# Films that contain oxygen: ionisation energy and net spin moment per atom

This table contains 7 films that contain oxygen with their ionisation energy and net spin moment per atom, calculated with PBE in CP2K 2026.2. Crystal structures were relaxed with PBEsol before these calculations.

| crystal | crystal structure | film | ionisation energy (eV) | net moment per atom (μB) |
|---|---|---|---|---|
| TiNiO3(0001) | R-3 | 9.0 Å | 7.27 | 0.400 |
| TaCrO4(110) | I4_1md | 7.0 Å | 6.40 | 0.500 |
| HfVO4(100) | Cmmm | 6.5 Å | 6.39 | 0.167 |
| TiVO4(010) | Cmmm | 6.5 Å | 5.36 | 0.167 |
| MnWO4(001) | P2/c | 10.0 Å | 5.34 | 0.833 |
| Mg3Zn5Ni2O10(11-20) | – | 8 Å, Ni at the surface | 5.20 | 0.200 |
| Cs2NiO2(110) | I4/mmm | 12.3 Å | 3.47 | 0.400 |

In this table, ionisation energy does not follow net spin moment per atom in any clear way.